The table below lists the defect formation energy and maximum shift of a host atom of 11 point defects in crystals that contain gallium, calculated with PBEsol in VASP.

```
crystal     crystal structure                                                                                              defect  defect formation energy (eV)  max. shift of a host atom (Å)
Al2GaIn2P5                 Cm                                                                   In interstitial, cell of 31 atoms                          3.51                           2.30
Al3Ga4As7                  C2                                                          Ga vacancy (site 1 of 2), cell of 27 atoms                          3.48                           0.34
AlGaInP3                   Cm  P vacancy (next to 1 Al, 2 Ga and 1 In), +1.6% biaxial strain in the (100) plane, cell of 35 atoms                          3.23                           0.69
Ga2In3As4P                R3m                                                As vacancy (next to 3 Ga and 1 In), cell of 29 atoms                          2.86                           0.67
Al2Ga2Sb3P              P-4m2                                                                    H interstitial, cell of 33 atoms                          1.20                           0.68
Ga5Sb2AsP2                 Cm                                                   Ga-on-Sb antisite (site 2 of 2), cell of 30 atoms                          1.14                           0.22
AlGaIn2Sb4              P-4m2                                                                 Ga-on-In antisite, cell of 32 atoms                         −0.06                           0.13
GaAlAs2                    Cm                                                   Al-on-Ga antisite (site 2 of 4), cell of 32 atoms                         −0.25                           0.01
Al2GaAs3                I-4m2                                                                 Al-on-Ga antisite, cell of 30 atoms                         −0.25                           0.00
AlGa7P8                  P3m1                                                   Al-on-Ga antisite (site 6 of 7), cell of 48 atoms                         −0.34                           0.01
AlGa2InP4               P-4m2                                                                 Al-on-In antisite, cell of 32 atoms                         −0.82                           0.13
```

The maximum shift of a host atom ranges from 0.00 Å for the Al-on-Ga antisite in Al2GaAs3 to 2.30 Å for the In interstitial in Al2GaIn2P5. There is a general trend for the maximum shift of a host atom and the defect formation energy to rise together, although it does not hold for every crystal. The Al-on-In antisite in AlGa2InP4 goes against the trend when set beside the Al-on-Ga antisite in Al2GaAs3. Its maximum shift of a host atom is larger, 0.13 Å against 0.00 Å, while its defect formation energy is lower, −0.82 eV against −0.25 eV. The P vacancy in AlGaInP3 and the H interstitial in Al2Ga2Sb3P have nearly the same maximum shift of a host atom (0.69 Å and 0.68 Å), but their defect formation energy differs clearly: 3.23 eV against 1.20 eV.